In this exercise we work with 18 crystals of space group R-3m, whose elastic constant C33 and formation energy were computed at the PET-OMat-S level in UPET.

```
crystal	C33 (GPa)	formation energy (eV/atom)
TaVC2	483.67	-0.524
Zr2Hf2VN5	391.58	-1.648
Ni4Rh	384.45	0.052
Co3Ni3Cu2	367.28	0.152
Al4NiIrRu2	362.60	-0.783
Mg3ZnC4N8	353.18	-0.554
Ni2PdPt	341.94	-0.004
MnFeCo3Pt3	326.87	-0.115
Rh4SiAs	243.83	-0.573
Co3Pt2Si10	227.45	-0.437
Rh4SnAs	210.23	-0.283
CoNiGe4	161.97	-0.162
YInP2	121.42	-0.697
FeNi2Bi3S8	105.07	-0.183
Ge5Se3S2	81.42	-0.200
FeNi4S8	68.98	-0.228
Na4HgAs2	57.66	-0.406
HgPb3Te4	50.50	-0.292
```

Plotted against each other, formation energy and elastic constant C33 would show no clear trend in this table. The formation energy ranges from -1.648 eV/atom for Zr2Hf2VN5 up to 0.152 eV/atom for Co3Ni3Cu2.